Minimum direct gaps of crystals of space group Cmc2_1 that contain oxygen

Listed below are the minimum direct gaps of 10 crystals of space group Cmc2_1 that contain oxygen. The values were calculated with GPAW 26.7.0 at the LDA level. The crystal structures were not relaxed in these calculations but taken from a prior relaxation with PBEsol. The mean atomic mass column is determined by the formula of each crystal, not by the calculations.

```
crystal  minimum direct gap (eV)  mean atomic mass (u)
B2O3                        8.62                  13.9
Li2SiO3                     5.49                  15.0
Si2N2O                      4.89                  20.0
Na2SiO3                     4.11                  20.3
Na2GeO3                     3.26                  27.8
Ge2N2O                      2.90                  37.9
MgGeO2                      2.36                  32.2
ZnGeO2                      2.05                  42.5
GePbO2                      1.66                  78.0
Li2PbO3                     1.08                  44.8
```

The largest minimum direct gap is found for B2O3 (8.62 eV), the smallest for Li2PbO3 (1.08 eV). Crystals with a larger minimum direct gap tend to show a lower mean atomic mass. This tendency is not followed by Ge2N2O and MgGeO2. Although the minimum direct gap of Ge2N2O is larger (2.90 eV against 2.36 eV), its mean atomic mass of 37.9 u is higher than the 32.2 u of MgGeO2. The 5 crystals that contain germanium show a mean minimum direct gap of 2.45 eV, compared with 4.84 eV for the remaining ones.